VASP was used with TPSS to calculate band gap and effective hole mass. The calculations cover 6 crystals that contain aluminium. The table below gives the results. Before these calculations, the structures had been relaxed with PBEsol. The mean atomic mass is not a calculated result. It follows directly from the chemical formula.

<table>
<tr><th>crystal</th><th>structure</th><th>mean atomic mass (u)</th><th>band gap (eV)</th><th>hole mass (mₑ)</th></tr>
<tr><td>Y2Al3In3N8</td><td>R-3m</td><td>45</td><td>1.5</td><td>0.737</td></tr>
<tr><td>Al2GaIn2P5</td><td>Cm</td><td>51</td><td>1.3</td><td>0.270</td></tr>
<tr><td>Al6Ga4InBSb12</td><td>Cm</td><td>84</td><td>0.8</td><td>0.132</td></tr>
<tr><td>Al3In2P5</td><td>R3m</td><td>47</td><td>1.2</td><td>0.327</td></tr>
<tr><td>AlGa2In2P5</td><td>Imm2</td><td>55</td><td>1.4</td><td>0.232</td></tr>
<tr><td>Al2Ga3P5</td><td>Cm</td><td>42</td><td>1.5</td><td>0.278</td></tr>
</table>

The data show an inverse tendency. A higher mean atomic mass generally comes with a smaller band gap. Compare AlGa2In2P5 with Al3In2P5. The mean atomic mass is 55 u for AlGa2In2P5 and 47 u for Al3In2P5, so it is higher for AlGa2In2P5. The band gap is 1.4 eV for AlGa2In2P5 and 1.2 eV for Al3In2P5, which is larger for AlGa2In2P5.